# Computed maximum atomic orbital moment and net spin moment per atom of selected crystals of two elements

Below are the maximum atomic orbital moment and net spin moment per atom of 7 crystals of two elements. They were calculated, not measured. The method was PBEsol+SOC, and the program was VASP 6.6.1. The geometries come from a prior relaxation with PBEsol. The mean atomic mass was taken from the formula. The calculations do not affect it.

| crystal | structure | mean atomic mass (u) | max. orbital moment of an atom (μB) | net moment per atom (μB) |
|---|---|---|---|---|
| NiO | R-3m | 37.35 | 0.12 | 0.00 |
| CoNi | P4/nmm | 58.81 | 0.07 | 1.09 |
| Fe3As | Pm-3n | 60.61 | 0.05 | 1.68 |
| HfFe2 | cubic Laves | 96.73 | 0.05 | 1.00 |
| CrRh3 | Cu3Au type | 90.18 | 0.02 | 0.28 |
| Co3Mo | P6_3/mmc | 68.19 | 0.01 | 0.19 |
| MnCd2 | P4/mmm | 93.25 | 0.00 | 1.14 |

The largest maximum atomic orbital moment in the table belongs to NiO, with 0.12 μB. The smallest belongs to MnCd2, with 0.00 μB. Crystals with a higher mean atomic mass mostly have a smaller maximum atomic orbital moment. An exception appears with HfFe2 and Co3Mo. With 96.73 u, HfFe2 has the higher mean atomic mass, while Co3Mo has 68.19 u. The maximum atomic orbital moment of HfFe2, 0.05 μB, is larger than the 0.01 μB of Co3Mo.